Crystals of four elements: volume per atom, formation energy and minimum optical phonon frequency

The table below lists volume per atom, formation energy and minimum optical phonon frequency for 10 crystals of four elements. These are calculated values, obtained with PET-OMAD-S using UPET 0.3.1.

```
crystal,structure,volume per atom (Å³),formation energy (eV/atom),min. optical phonon at Γ (cm⁻¹)
Y2ScAlN4,P4mm,12.349,-1.6159,-254.0
TiNbPb2Se6,P-3m1,24.015,-0.6128,-88.5
ZrHf2TaSi4,Pmmm,16.846,-0.4831,-75.4
Mg2ZnCu3S6,P2/m,15.582,-0.6196,-25.6
AlIn4Sb4As,P4mm,26.351,0.0889,-25.4
Zn2Cd3HgTe6,Cm,32.138,-0.3323,21.1
HgPtTeSe,P4/mmm,21.817,-0.0163,23.2
Ge4SnTe2S3,R3m,22.900,-0.2128,35.2
Na3As2PI2,Fmm2,32.151,-0.4689,36.5
HfTa2NbC4,P2/m,11.236,-0.7898,98.1
```

Of all the entries, AlIn4Sb4As comes out with the highest formation energy (0.0889 eV/atom) and Y2ScAlN4 with the lowest (-1.6159 eV/atom). The formation energy and the volume per atom broadly move together here. A higher formation energy usually means a larger volume per atom, though not in every case. An example that does not fit is HgPtTeSe against Na3As2PI2: -0.0163 eV/atom against -0.4689 eV/atom in formation energy, but 21.817 Å³ against 32.151 Å³ in volume per atom, so the volume per atom of HgPtTeSe is smaller. Any negative phonon frequency in the table corresponds to an imaginary frequency, which means this form of the structure is not stable.